Results for crystals of four elements: formation energy, band gap on the k-point mesh and net spin moment per atom

For 8 crystals of four elements I computed the formation energy, band gap on the k-point mesh and net spin moment per atom with PBE+U in VASP 6.6.1. The table gives the results. Gaps under 0.1 eV are given as zero. I cannot tell from calculations of this kind whether all of these crystals can be made, and some exist only on paper.

| crystal | structure | formation energy (eV/atom) | gap on the k-point mesh (eV) | net moment per atom (μB) |
|---|---|---|---|---|
| Y2TiCoO6 | P2_1/c | -3.328 | 1.02 | 0.0 |
| K6TiV2F18 | P-3m1 | -3.260 | 2.02 | 0.1 |
| LaMgCrO4 | P4/nmm | -3.118 | 3.02 | 0.0 |
| BaLu2Co2O7 | C2/m | -2.729 | 0.00 | 0.3 |
| Ba3Li2V4O13 | I4/mmm | -2.672 | 0.00 | 0.1 |
| Zn4Co3NiO8 | Cm | -1.497 | 0.81 | 0.1 |
| La3GdCu5As8 | Amm2 | -0.798 | 0.00 | 0.4 |
| Eu2Al6AgSi4 | R-3m | -0.245 | 0.00 | 0.0 |

Broadly, the band gap on the k-point mesh falls as the formation energy rises across the table, though not in every case. One exception is LaMgCrO4: its formation energy is higher than that of Y2TiCoO6 (-3.118 eV/atom against -3.328 eV/atom), yet its band gap on the k-point mesh is larger (3.02 eV against 1.02 eV).